### A table of formation energy, Fermi velocity and mean nearest-neighbour distance for crystals of space group P4mm

For 11 crystals of space group P4mm, we calculate the formation energy, Fermi velocity and mean nearest-neighbour distance with PBE+D3(BJ), running the calculations in VASP, and collect the results in the table below.

<table>
<tr><th>crystal</th><th>formation energy (eV/atom)</th><th>mean Fermi velocity (×10⁵ m/s)</th><th>mean nearest-neighbour distance (Å)</th></tr>
<tr><td>GaCuO2</td><td>-0.74</td><td>5.22</td><td>1.9950</td></tr>
<tr><td>MgCuO2</td><td>-1.42</td><td>6.47</td><td>1.9955</td></tr>
<tr><td>GaInO2</td><td>-1.05</td><td>2.82</td><td>2.0562</td></tr>
<tr><td>GaAuO2</td><td>-0.40</td><td>2.23</td><td>2.0686</td></tr>
<tr><td>GaHgO2</td><td>-0.62</td><td>4.20</td><td>2.0696</td></tr>
<tr><td>ScAuO2</td><td>-1.44</td><td>2.19</td><td>2.1465</td></tr>
<tr><td>AuSbSe2</td><td>0.02</td><td>9.44</td><td>2.6433</td></tr>
<tr><td>In2SbP</td><td>0.10</td><td>5.01</td><td>2.7919</td></tr>
<tr><td>Al2BiSb</td><td>0.09</td><td>4.68</td><td>2.7998</td></tr>
<tr><td>In2SbAs</td><td>0.02</td><td>5.54</td><td>2.8726</td></tr>
<tr><td>Ga2BiSb</td><td>0.02</td><td>5.92</td><td>2.8744</td></tr>
</table>

Crystals with a larger mean nearest-neighbour distance mostly have a higher formation energy as well. The trend does not hold for ScAuO2 and GaCuO2. The mean nearest-neighbour distance of ScAuO2 (2.1465 Å) exceeds that of GaCuO2 (1.9950 Å), while the formation energy of ScAuO2 (-1.44 eV/atom) is lower than the -0.74 eV/atom of GaCuO2. The formation energy ranges from -1.44 eV/atom for ScAuO2 up to 0.10 eV/atom for In2SbP.